For 10 crystals of two elements, the table shows the effective electron mass and effective hole mass. These were obtained from mBJ calculations in VASP. These calculations start from structures relaxed with PBEsol. Unlike the other columns, the mean atomic mass comes from the formula alone.

<table>
<tr><th>crystal</th><th>structure</th><th>mean atomic mass (u)</th><th>electron mass (mₑ)</th><th>hole mass (mₑ)</th></tr>
<tr><td>Li2S</td><td>antifluorite</td><td>15.31</td><td>0.44</td><td>0.9</td></tr>
<tr><td>V2O5</td><td>C2/c</td><td>25.98</td><td>1.50</td><td>2.1</td></tr>
<tr><td>ZnF2</td><td>rutile</td><td>34.46</td><td>0.56</td><td>2.8</td></tr>
<tr><td>Ga2O3</td><td>R-3c</td><td>37.49</td><td>0.32</td><td>1.6</td></tr>
<tr><td>RbH</td><td>rock salt</td><td>43.24</td><td>0.60</td><td>1.6</td></tr>
<tr><td>SiGe</td><td>zinc blende</td><td>50.36</td><td>0.29</td><td>0.2</td></tr>
<tr><td>Rb2S</td><td>Pnma</td><td>67.67</td><td>0.42</td><td>2.5</td></tr>
<tr><td>InP</td><td>wurtzite</td><td>72.90</td><td>0.13</td><td>0.3</td></tr>
<tr><td>ZnTe</td><td>zinc blende</td><td>96.49</td><td>0.17</td><td>0.3</td></tr>
<tr><td>CdTe</td><td>zinc blende</td><td>120.00</td><td>0.14</td><td>0.3</td></tr>
</table>

Crystals with a larger effective electron mass mostly have a larger effective hole mass as well. There are exceptions. RbH and Rb2S go against this tendency. The effective electron mass of RbH is larger, 0.60 mₑ against 0.42 mₑ. Yet its effective hole mass is smaller, 1.6 mₑ against 2.5 mₑ. At the top of the range in effective hole mass stands ZnF2, with 2.8 mₑ. At the bottom stands SiGe, with 0.2 mₑ.